# Minimum direct gap and mean nearest-neighbour distance computed for crystals of space group R-3

This file covers 12 crystals of space group R-3. Their minimum direct gap and mean nearest-neighbour distance are results of calculations with r2SCAN in the unnamed code, not measured values. Mean atomic masses are included for reference. They follow from the formula of each crystal.

```
crystal   minimum direct gap (eV)  mean atomic mass (u)  mean nearest-neighbour distance (Å)
CdPbO3                       0.31                 73.52                               2.1675
ZnPbO3                       0.37                 64.12                               2.0641
ZnGeSe3                      0.38                 74.98                               2.4150
InCuC2O6                     0.66                 29.84                               1.4713
AlGaSe3                      0.72                 66.72                               2.5154
ZrMoH2O6                     2.25                 28.52                               1.5598
GaInO3                       2.60                 46.51                               1.9827
KSbO3                        3.80                 41.77                               2.1166
Sr3TeO6                      4.44                 48.65                               2.0986
TiZnF6                       4.65                 28.40                               1.8899
C                            5.02                 12.01                               1.4875
KAsF6                        6.54                 28.50                               1.8801
```

The mean nearest-neighbour distance ranges from 1.4713 Å for InCuC2O6 to 2.5154 Å for AlGaSe3. In general, a larger mean nearest-neighbour distance is accompanied by a higher mean atomic mass, with some exceptions. TiZnF6 and InCuC2O6 run against the tendency: with a mean nearest-neighbour distance of 1.8899 Å against 1.4713 Å, TiZnF6 has the larger mean nearest-neighbour distance, whereas its mean atomic mass, 28.40 u against 29.84 u, is lower.